**Worked example: surface energy and mean nearest-neighbour distance of films with (001) faces**

The table below lists the surface energy and mean nearest-neighbour distance of 12 films with (001) faces, all calculated with PET-OMAD-S in UPET.

```
crystal,crystal structure,film,surface energy (J/m²),mean nearest-neighbour distance (Å)
Ta8Au(001),I4/mmm,3.4 Å,2.7,2.64
Zr2HfN3(001),Immm,14.4 Å,2.7,2.21
RhRu3(001),Cmcm,6.5 Å,2.7,2.57
IrMo(001),Pmma,9.6 Å,2.7,2.67
Mg2ZnO3(001),Immm,13.6 Å,2.2,2.06
NiSi(001),Pnma,11.0 Å,2.0,2.26
TaC(001),rock salt,4.4 Å,1.8,2.12
PtSi(001),Pnma,12.0 Å,1.7,2.41
LiNiO2(001),I4_1/amd,4.2 Å,1.4,1.91
ScGaN2(001),Fd-3m,10.9 Å,1.0,2.13
InN(001),rock salt,9.3 Å,0.8,2.31
Mg(001),fcc,11.3 Å,0.7,3.15
```

Setting the mean nearest-neighbour distance against the surface energy, we find no consistent pattern in these crystals.